# Change in volume per atom and maximum gap near the Fermi level of palladium-doped crystals

This table reports calculated change in volume per atom and maximum gap near the Fermi level for 6 palladium-doped crystals. The calculations used PBEsol in Quantum ESPRESSO.

```
crystal    crystal structure                      defect  change in volume (%)  max. gap near the Fermi level (eV)
LiNbO3                   R3c  Pd-doped, cell of 40 atoms                 −0.96                                1.33
SrTiO3      cubic perovskite  Pd-doped, cell of 40 atoms                  0.12                                1.11
LiTaO3                   R3c  Pd-doped, cell of 40 atoms                  1.92                                1.08
TiO2                    Pbcn  Pd-doped, cell of 24 atoms                  0.59                                1.21
Li2TaNbO6                 R3  Pd-doped, cell of 40 atoms                  1.90                                0.87
LiH                rock salt  Pd-doped, cell of 54 atoms                  0.88                                0.77
```

In most cases, the change in volume per atom is smaller where the maximum gap near the Fermi level is larger. The tendency does not hold for Pd-doped LiTaO3 relative to Pd-doped LiH: with 1.08 eV against 0.77 eV, Pd-doped LiTaO3 has the larger maximum gap near the Fermi level, but its change in volume per atom of 1.92 % is larger than that of Pd-doped LiH, 0.88 %. The maximum gap near the Fermi level ranges from 0.77 eV for Pd-doped LiH to 1.33 eV for Pd-doped LiNbO3.